Volume per atom and density of crystals of three elements

Calculations with PBE in the unnamed plane-wave code give the volume per atom and density of the 11 crystals of three elements shown in the table. The mean atomic mass is not a calculated result but follows from the chemical formula.

```
crystal   structure  volume per atom (Å³)  mean atomic mass (u)  density (g/cm³)
Be2NiH       P4/mmm                   8.2                  19.4              3.9
ZrAl5N6      P4/mmm                   9.3                  25.8              4.6
HfSiO4         Cmmm                  10.4                  45.1              7.2
Hf2B2O         C2/m                  12.6                  78.9             10.4
Zn4Se3S       P-43m                  22.6                  66.3              4.9
Cd2TeO        P-4m2                  24.9                  92.1              6.1
GaIn3As4      P-43m                  28.1                  89.2              5.3
Mg3BeS         P4mm                  29.8                  22.8              1.3
Hf3Ta2O      P6/mmm                  30.3                 152.2              8.3
MgZnTe2       P-4m2                  32.0                  86.2              4.5
La3LuO2      I4/mmm                  35.5                 103.9              4.9
```

Crystals with a larger volume per atom generally have a higher mean atomic mass. Although the volume per atom of Mg3BeS is larger than that of Hf2B2O (29.8 Å³ against 12.6 Å³), its mean atomic mass is lower (22.8 u against 78.9 u). The volume per atom of Mg3BeS (29.8 Å³) is close to that of Hf3Ta2O (30.3 Å³), while the mean atomic mass is 22.8 u and 152.2 u respectively.